Calculated distance to the site's neighbours, substitution energy and change in volume per atom of point defects in crystals that contain sulfur

Calculations with PET-OMat-S in UPET 0.3.1 gave the distance to the site's neighbours, substitution energy and change in volume per atom of 9 point defects in crystals that contain sulfur. These values are collected in the table.

| crystal | crystal structure | defect | mean distance to neighbours (Å) | substitution energy (eV) | change in volume (%) |
|---|---|---|---|---|---|
| Zn6Be2TeSeS6 | Pm | Bi-doped, cell of 32 atoms | 2.61 | 3.510 | 3.4 |
| Mg3SeS2 | P3m1 | As-doped, cell of 24 atoms | 2.59 | 3.168 | 2.2 |
| KY2CuS4 | Cmcm | As-doped, cell of 32 atoms | 2.83 | 2.338 | 1.3 |
| SiGeS4 | I-4 | B-doped, cell of 30 atoms | 1.93 | 1.500 | -2.2 |
| ZnCu2SiS4 | Pmn2_1 | In-doped, cell of 32 atoms | 2.55 | 1.295 | 1.8 |
| Cd2HgTe2S | P3m1 | Bi-doped, cell of 24 atoms | 2.86 | 1.170 | 0.3 |
| ZnHgS2 | P3m1 | Sb-doped, cell of 36 atoms | 2.64 | 0.791 | 0.6 |
| CuInS2 | I-42d | Nb-doped, cell of 32 atoms | 2.42 | 0.592 | -0.6 |
| Zr2Hf2Si4Se3S | I4mm | As-doped, cell of 48 atoms | 2.71 | 0.020 | 0.3 |

In most pairs of crystals, the one with the larger change in volume per atom also has the higher substitution energy. Sb-doped ZnHgS2 and B-doped SiGeS4 break the tendency. With 0.6 %, the change in volume per atom of Sb-doped ZnHgS2 is larger than the -2.2 % of B-doped SiGeS4. Its substitution energy, 0.791 eV, is lower than the 1.500 eV of B-doped SiGeS4.

No charged defects are included. The energies are for atom exchange with the pure elements.